Computed layer spacing and energy above the bulk of selected sheets that contain selenium

The table lists the layer spacing and energy above the bulk of 16 sheets that contain selenium, calculated with PET-OMat-S+D3(BJ) in UPET 0.3.1.

\begin{tabular}{lrrr}
\hline
crystal & form & layer spacing (Å) & energy above the bulk (J/m²) \\
\hline
ScAsTeSe2 & 3 layers & 9.338 & 0.771 \\
Mo2TeSeS2 & 2 layers & 6.341 & 0.596 \\
Mo2TeSe3 & 2 layers & 6.569 & 0.579 \\
Sb2Se3 & 2 layers & 5.984 & 0.526 \\
Mo3SeS5 & 2 layers & 6.155 & 0.521 \\
ScInSe3 & 3 layers & 9.540 & 0.482 \\
ZrHfSe4 & 4 layers & 6.054 & 0.469 \\
ZrHf2Se6 & 2 layers & 6.079 & 0.453 \\
HfSe2 & 4 layers & 6.074 & 0.446 \\
Sb4Te3Se2S & 3 layers & 9.701 & 0.435 \\
HfSeS & 5 layers & 5.922 & 0.427 \\
Bi2Sb2TeSe4S & 2 layers & 9.630 & 0.372 \\
Ga4TeSe2S & 2 layers & 7.830 & 0.334 \\
In3Se2S & 2 layers & 8.240 & 0.320 \\
GaIn3Te2Se2 & 2 layers & 8.554 & 0.296 \\
Ga3Se2S & 2 layers & 7.891 & 0.294 \\
\hline
\end{tabular}

Range of the layer spacing: from 5.922 Å for HfSeS to 9.701 Å for Sb4Te3Se2S. Sorting by the layer spacing gives no recognizable order in the energy above the bulk. Averaged over the 4 crystals that contain hafnium, the layer spacing is 6.032 Å. Averaged over the others, it is 7.981 Å.